## Calculated elastic constant C11, shear modulus and Debye temperature of crystals that contain lanthanum

Table 1 lists the elastic constant C11, shear modulus and Debye temperature of 9 crystals that contain lanthanum, calculated at the PBEsol level with VASP 6.6.1.

| crystal | C11 (GPa) | shear modulus (GPa) | elastic Debye temperature (K) |
|---|---|---|---|
| RbLaSn2O6 (P4/mmm) | 285.46 | 90.8 | 506 |
| LaFe2P2 (I4/mmm) | 303.25 | 85.0 | 471 |
| LaNi2Si2 (I4/mmm) | 228.91 | 62.8 | 410 |
| LaPO4 (I4_1/amd) | 215.14 | 37.7 | 395 |
| LaScO3 (P-6m2) | 157.06 | 37.4 | 379 |
| LaCeO3 (P3m1) | 212.60 | 42.4 | 330 |
| LaEuO3 (P3m1) | 214.39 | 44.4 | 330 |
| NaLi2LaSb2 (P-3m1) | 92.00 | 33.2 | 298 |
| Ca3La3CdPb (R-3m) | 59.14 | 18.9 | 192 |

At 303.25 GPa, the elastic constant C11 of LaFe2P2 is the highest in the table. That of Ca3La3CdPb, 59.14 GPa, is the lowest. There is a clear tendency for the shear modulus to be higher in crystals whose elastic constant C11 is higher. For LaFe2P2 and RbLaSn2O6, the trend does not hold: the elastic constant C11 is 303.25 GPa for LaFe2P2 and 285.46 GPa for RbLaSn2O6, whereas the shear modulus is 85.0 GPa and 90.8 GPa, respectively, so the shear modulus of LaFe2P2 is lower.